We calculated the band gaps of 11 crystals that contain bromine with PW91. The calculations were run in FLEUR, and the results are collected in the table below. Before these calculations, the structures had been relaxed with another method, PBE. The mean atomic mass needs no calculation of this kind, since it is fixed by the formula of each crystal.

| crystal | mean atomic mass (u) | band gap (eV) |
|---|---|---|
| SrLi4S2Br2 (P4/mmm) | 37.7 | 2.7 |
| LiBr (NiAs type) | 43.4 | 4.9 |
| SrLi4Se2Br2 (P4/mmm) | 48.1 | 2.7 |
| SrLi4Te2Br2 (P4/mmm) | 58.9 | 2.3 |
| Sr2BrN (R-3m) | 67.3 | 1.8 |
| TaBrO2 (P4/mmm) | 73.2 | 1.3 |
| LiAg3Br4 (C2/m) | 81.3 | 1.2 |
| LaBi2BrO4 (P4/mmm) | 87.6 | 1.2 |
| NdBi2BrO4 (P4/mmm) | 88.3 | 0.0 |
| NaAuBr3 (C2/m) | 91.9 | 0.4 |
| CsPbBr2Cl (P4/mmm) | 107.1 | 1.8 |

Of the crystals listed, LiBr has the largest band gap, at 4.9 eV, and NdBi2BrO4 has the smallest band gap, at 0.0 eV. As a rule, crystals with a higher mean atomic mass have a smaller band gap, though the tendency is not strict. Compare CsPbBr2Cl with LiAg3Br4: the mean atomic mass of CsPbBr2Cl is higher (107.1 u against 81.3 u), while its band gap is larger (1.8 eV against 1.2 eV). This runs against the tendency. Averaged over the 5 crystals that contain lithium, the band gap is 2.8 eV, compared with 1.1 eV for the rest.

It should be kept in mind that not every crystal listed here is known to be makeable. Some have so far been studied only in calculations.